For 18 crystals of space group Pm-3m that contain carbon, the volume per atom and density come from calculations with PBE in the unnamed plane-wave code. The table collects them. The mean atomic mass column is not computed. It is fixed by the chemical formula. PBE tends to give slightly larger volumes than measured. Densities from PBE are thus slightly too low.

| crystal | mean atomic mass (u) | volume per atom (Å³) | density (g/cm³) |
|---|---|---|---|
| LuAuC6 | 55.5 | 10.55 | 8.7 |
| Nb3C2 | 60.5 | 14.57 | 6.9 |
| Ta3GaC3 | 92.7 | 12.45 | 12.4 |
| Pd3PbC | 107.7 | 15.74 | 11.4 |
| ZnIr3C4 | 86.3 | 10.52 | 13.6 |
| C | 12.0 | 5.60 | 3.6 |
| Nb3C4 | 46.7 | 12.10 | 6.4 |
| WC4 | 46.4 | 13.66 | 5.6 |
| Fe3PdC | 57.2 | 10.67 | 8.9 |
| Nb2C3 | 44.4 | 13.15 | 5.6 |
| Si3C2 | 21.7 | 12.50 | 2.9 |
| Cr3PtC | 72.6 | 11.43 | 10.6 |
| Re2C3 | 81.7 | 12.11 | 11.2 |
| Ni3AgC | 59.2 | 11.29 | 8.7 |
| Nb2Ga3C3 | 53.9 | 14.42 | 6.2 |
| NbRu3C | 81.6 | 13.28 | 10.2 |
| AlMo3C | 65.4 | 14.23 | 7.6 |
| Ti3AlC | 36.5 | 14.60 | 4.2 |

The volume per atom does not follow the density in any clear way here. Density is the mean atomic mass divided by the volume per atom. With mass in u and volume in Å³, multiply by 1.6605 to get g/cm³. The volume per atom ranges from 5.60 Å³ for C to 15.74 Å³ for Pd3PbC.